### Lattice thermal conductivity at 300 K and lattice parameter a across a set of crystals of space group P4/nmm

Using UPET with PET-OMat-S, the lattice thermal conductivity at 300 K and lattice parameter a were calculated for 7 crystals of space group P4/nmm. The table below shows what came out.

| crystal | lattice thermal conductivity at 300 K (W/(m K)) | a (Å) |
|---|---|---|
| KLiTe | 1.87 | 4.851 |
| RbLiSe | 1.54 | 4.638 |
| KLiS | 2.57 | 4.335 |
| NaMgP | 2.06 | 4.326 |
| NaZnP | 2.39 | 4.082 |
| CaClF | 2.47 | 3.918 |
| LiBeP | 8.37 | 3.607 |

Comparing any two crystals in the table, the one with the larger lattice parameter a will usually have the lower lattice thermal conductivity at 300 K. This is a general pattern rather than a rule without exceptions. One exception is given by KLiS and NaZnP, with values of lattice parameter a of 4.335 Å and 4.082 Å and values of lattice thermal conductivity at 300 K of 2.57 W/(m K) and 2.39 W/(m K). Here the crystal with the larger lattice parameter a, KLiS, has the higher lattice thermal conductivity at 300 K. It helps to compare groups. Among the 3 crystals that contain phosphorus, the lattice thermal conductivity at 300 K averages 4.27 W/(m K), whereas the remaining crystals average 2.11 W/(m K). The lattice thermal conductivity at 300 K spans a range from 1.54 W/(m K) for RbLiSe up to 8.37 W/(m K) for LiBeP. These are the lowest and highest values in the table.